Work function and density of states near the Fermi level of films that contain strontium

Below you will find 8 films that contain strontium with their work function and density of states near the Fermi level, all of them computed with PBE in VASP 6.6.1. The crystal structures were relaxed beforehand with a different method, PBEsol.

| crystal | crystal structure | film | work function (eV) | DOS within 0.2 eV of the Fermi level (states/eV per atom) |
|---|---|---|---|---|
| BaSr(010) | – | 13 Å, Ba at the surface | 2.55 | 1.20 |
| Ba4Sr(100) | I4/m | 16.2 Å | 2.34 | 1.31 |
| SrGaCu2(11-20) | R-3m | 8.4 Å | 3.54 | 0.68 |
| KBaSr2(010) | – | 13 Å, K at the surface | 2.34 | 1.17 |
| SrAl2Si2(11-20) | P-3m1 | 6.3 Å | 3.80 | 0.26 |
| Cs2Sr9(311) | – | 8 Å, Cs at the surface | 2.07 | 1.35 |
| SrCo2P2(101) | I4/mmm | 10.6 Å | 4.39 | 0.64 |
| BaSr2La(010) | – | 13 Å, La at the surface | 2.69 | 1.59 |

- The lowest density of states near the Fermi level belongs to SrAl2Si2(11-20), at 0.26 states/eV per atom. The highest belongs to BaSr2La(010), at 1.59 states/eV per atom.
- Looking down the columns, the crystals with the higher density of states near the Fermi level usually have the smaller work function.
- BaSr2La(010) and KBaSr2(010) go against this. The density of states near the Fermi level of BaSr2La(010) is higher (1.59 states/eV per atom against 1.17 states/eV per atom), but its work function is larger than that of KBaSr2(010) (2.69 eV against 2.34 eV).
- For the 4 crystals that contain barium, the average density of states near the Fermi level is 1.32 states/eV per atom. For all the others it is 0.73 states/eV per atom.